Change in volume per atom and distance to the site's neighbours: results for point defects in crystals that contain cadmium

For 13 point defects in crystals that contain cadmium, we calculated change in volume per atom and distance to the site's neighbours with PBE in VASP 6.6.1. The results are in the table.

| crystal | crystal structure | defect | change in volume (%) | mean distance to neighbours (Å) |
|---|---|---|---|---|
| CdHg3Te4 | P-43m | 12.5% As | -3.1 | 2.629 |
| Zn3CdSe2S2 | P3m1 | 12.5% P | -1.0 | 2.390 |
| HgCdTe2 | P3m1 | 25% Al | -0.3 | 2.703 |
| CdSe | zinc blende | Al-doped, cell of 32 atoms | -0.3 | 2.462 |
| Mg2Cd4SeS5 | P3m1 | Ag-doped, cell of 36 atoms | 0.2 | 2.595 |
| In2CdS4 | spinel | P-doped, cell of 28 atoms | 0.4 | 2.621 |
| Cd2Pb2Se3S | Pm | 25% Ga | 1.1 | 2.881 |
| Zn2CdSeS2 | Imm2 | Cl-doped, cell of 30 atoms | 1.3 | 2.687 |
| Zn5CdS6 | P3m1 | Ga-doped, cell of 36 atoms | 1.3 | 2.495 |
| Lu2CdS4 | spinel | Bi-doped, cell of 28 atoms | 2.1 | 2.705 |
| MgCd2S3 | I-4m2 | Sb-doped, cell of 30 atoms | 2.4 | 2.777 |
| Cd2TeSe | P-4m2 | I-doped, cell of 32 atoms | 2.8 | 3.122 |
| Cd5HgSe4S2 | P3m1 | 20% In | 3.0 | 2.723 |

In most cases, the crystal with the larger change in volume per atom also has the larger distance to the site's neighbours. Not all crystals follow this. Ga-doped Zn5CdS6 has a larger change in volume per atom than HgCdTe2 with 25% Al, 1.3 % against -0.3 %. Its distance to the site's neighbours, 2.495 Å, is still smaller than the 2.703 Å of HgCdTe2 with 25% Al. The same holds for Bi-doped Lu2CdS4 and Cd2Pb2Se3S with 25% Ga. Bi-doped Lu2CdS4 has a larger change in volume per atom than Cd2Pb2Se3S with 25% Ga (2.1 % and 1.1 %). Its distance to the site's neighbours, however, is smaller (2.705 Å and 2.881 Å).